The table lists the density and formation energy of 7 crystals of space group P2_1/m. All values were calculated with rVV10 in the unnamed code.

| crystal | density (g/cm³) | formation energy (eV/atom) |
|---|---|---|
| GeH9C3I | 2.3 | -0.25 |
| PbH9C3Cl | 2.9 | -0.17 |
| AgCNO | 4.1 | -0.33 |
| ZnGeO2 | 5.2 | -1.25 |
| ZnSnO2 | 5.6 | -1.33 |
| HfIn2Se3 | 6.3 | -0.81 |
| ZnPbO2 | 7.3 | -1.26 |

The highest formation energy in the table belongs to PbH9C3Cl, at -0.17 eV/atom. The lowest belongs to ZnSnO2, at -1.33 eV/atom. Crystals with a higher formation energy mostly have a lower density. Compare PbH9C3Cl with GeH9C3I. PbH9C3Cl has a formation energy of -0.17 eV/atom, GeH9C3I one of -0.25 eV/atom. Still, PbH9C3Cl has a higher density, with 2.9 g/cm³ against 2.3 g/cm³. Compare ZnGeO2 with ZnPbO2. The formation energy is almost equal, -1.25 eV/atom against -1.26 eV/atom. The density is not, 5.2 g/cm³ against 7.3 g/cm³.